What follows is a table of density and volume per atom for 9 crystals of space group R-3, computed with PBEsol in the unnamed code. Only the mean atomic mass is not a calculated value here. It is taken from the formula of each crystal.

```
crystal  density (g/cm³)  mean atomic mass (u)  volume per atom (Å³)
Mo3Se4              6.93                    86                  20.7
MnSnF6              3.93                    36                  15.2
LaFeO3              7.19                    49                  11.2
Mo3S4               5.29                    59                  18.7
C                   3.60                    12                   5.5
Se                  4.77                    79                  27.5
Ge                  5.88                    73                  20.5
S                   2.26                    32                  23.6
LiVC2O6             3.24                    18                   9.1
```

There is a tendency for a higher density to go with a higher mean atomic mass. It is a tendency, not a strict rule. Compare LaFeO3 with Se: the density is 7.19 g/cm³ for LaFeO3 and 4.77 g/cm³ for Se, so LaFeO3 has the higher density. Even so, its mean atomic mass of 49 u is lower than the 79 u of Se. You might expect the crystal with heavier atoms to be denser, but Se is the less dense one. Its atoms occupy 27.5 Å³ each, compared with 11.2 Å³ in LaFeO3. As density is mean atomic mass divided by volume per atom, the larger volume is what tips the balance. The density ranges from 2.26 g/cm³ for S up to 7.19 g/cm³ for LaFeO3.